Maximum zone-centre phonon frequency without LO shift, longitudinal speed of sound and transverse speed of sound of crystals of space group P-4m2

Below, the table shows the maximum zone-centre phonon frequency without LO shift, longitudinal speed of sound and transverse speed of sound of 7 crystals of space group P-4m2, as we calculate them with PET-OMAD-S in UPET 0.3.1.

```
crystal,"max. phonon at Γ, no LO shift (cm⁻¹)",longitudinal speed of sound (km/s),transverse speed of sound (km/s)
Si7Ge,496.5,7.406,4.235
Si2GeC,638.6,7.304,4.048
LuMgAlC2,643.3,6.414,3.932
Si5Ge3,471.0,6.335,3.649
Ni2NF,828.2,5.656,2.698
Zn2TeS,265.7,4.369,2.374
HgCdSe2,179.7,3.203,1.464
```

At 4.235 km/s, the transverse speed of sound of Si7Ge is the highest transverse speed of sound in the table. The lowest transverse speed of sound belongs to HgCdSe2, with 1.464 km/s. Every crystal holds the same place in the ranking by transverse speed of sound as in the ranking by longitudinal speed of sound. If we split the table, the 3 crystals that contain germanium reach a mean transverse speed of sound of 3.977 km/s, and the rest reach 2.617 km/s.